This table lists the volume per atom, formation energy and density of 7 crystals that contain indium. The values were calculated with PET-OMAD-S in UPET. The mean atomic mass column was not calculated. It comes from the formula of each crystal.

| crystal | structure | mean atomic mass (u) | volume per atom (Å³) | formation energy (eV/atom) | density (g/cm³) |
|---|---|---|---|---|---|
| Al2GaIn2As3P2 | Pm | 64.00 | 23.8 | -0.322 | 4.46 |
| AlIn5As3P3 | Cm | 76.56 | 25.8 | -0.244 | 4.93 |
| AlIn3Sb3As | Pmm2 | 101.46 | 31.5 | -0.105 | 5.34 |
| Ga5In2Sb5As2 | Cm | 95.49 | 28.3 | -0.130 | 5.60 |
| In2B4Sb5N | P3m1 | 74.64 | 19.8 | 0.487 | 6.26 |
| Y2InN3 | Immm | 55.78 | 13.7 | -1.191 | 6.74 |
| InBi | P4/nmm | 161.90 | 29.0 | -0.016 | 9.26 |

Among these crystals, the volume per atom is largest for AlIn3Sb3As, with 31.5 Å³. It is smallest for Y2InN3, with 13.7 Å³. In most cases, a larger volume per atom goes with a higher mean atomic mass. The trend does not hold for Al2GaIn2As3P2 and In2B4Sb5N. Al2GaIn2As3P2 has a volume per atom of 23.8 Å³, while In2B4Sb5N has 19.8 Å³. However, Al2GaIn2As3P2 has a mean atomic mass of 64.00 u, which is lower than the 74.64 u of In2B4Sb5N. A mean volume per atom of 27.4 Å³ is found for the 4 crystals that contain arsenic. The remaining crystals give a mean of 20.8 Å³.

Not every crystal here has been made. Some exist only on paper. The calculations do not tell us which ones can be made.